Films with (110) faces that contain phosphorus, ionisation energy and minimum direct gap

The numbers in this table are calculated, not measured: ionisation energy and minimum direct gap for 14 films with (110) faces that contain phosphorus, from r2SCAN runs in VASP 6.6.1. All geometries had been relaxed with PBEsol before this step.

```json
[
  {"crystal": "NaPN2(110)", "crystal structure": "I-42d", "film": "10.5 Å", "ionisation energy (eV)": 5.44, "minimum direct gap (eV)": 3.66},
  {"crystal": "GaP(110)", "crystal structure": "zinc blende", "film": "3.8 Å", "ionisation energy (eV)": 5.79, "minimum direct gap (eV)": 2.37},
  {"crystal": "Al2AsP(110)", "crystal structure": "–", "film": "8 Å, P at the surface", "ionisation energy (eV)": 5.81, "minimum direct gap (eV)": 1.99},
  {"crystal": "AlP(110)", "crystal structure": "zinc blende", "film": "11.6 Å", "ionisation energy (eV)": 6.02, "minimum direct gap (eV)": 1.96},
  {"crystal": "InP(110)", "crystal structure": "zinc blende", "film": "8.3 Å", "ionisation energy (eV)": 5.46, "minimum direct gap (eV)": 1.68},
  {"crystal": "BP(110)", "crystal structure": "zinc blende", "film": "14.4 Å", "ionisation energy (eV)": 5.70, "minimum direct gap (eV)": 1.66},
  {"crystal": "Al5As2P3(110)", "crystal structure": "–", "film": "10 Å, As at the surface", "ionisation energy (eV)": 5.76, "minimum direct gap (eV)": 1.60},
  {"crystal": "CdGeP2(110)", "crystal structure": "I-42d", "film": "10.1 Å", "ionisation energy (eV)": 5.59, "minimum direct gap (eV)": 1.28},
  {"crystal": "Al2SbP(110)", "crystal structure": "–", "film": "9 Å, P at the surface", "ionisation energy (eV)": 5.29, "minimum direct gap (eV)": 1.03},
  {"crystal": "Al3P2N(110)", "crystal structure": "–", "film": "12 Å, N at the surface", "ionisation energy (eV)": 4.94, "minimum direct gap (eV)": 1.01},
  {"crystal": "LiZn2CuP2(110)", "crystal structure": "–", "film": "8 Å, Cu at the surface", "ionisation energy (eV)": 4.67, "minimum direct gap (eV)": 1.00},
  {"crystal": "LiZn2AgP2(110)", "crystal structure": "–", "film": "8 Å, Ag at the surface", "ionisation energy (eV)": 4.51, "minimum direct gap (eV)": 0.77},
  {"crystal": "AgAsPI(110)", "crystal structure": "Pmm2", "film": "5.5 Å", "ionisation energy (eV)": 4.90, "minimum direct gap (eV)": 0.55},
  {"crystal": "Be5Sn5Sb6P4(110)", "crystal structure": "–", "film": "11 Å, P at the surface", "ionisation energy (eV)": 4.91, "minimum direct gap (eV)": 0.31}
]
```

There is a general tendency for a larger minimum direct gap to come with a higher ionisation energy. Compare NaPN2(110) with Al5As2P3(110): minimum direct gap is 3.66 eV and 1.60 eV, ionisation energy is 5.44 eV and 5.76 eV. So NaPN2(110) has the larger minimum direct gap but the lower ionisation energy.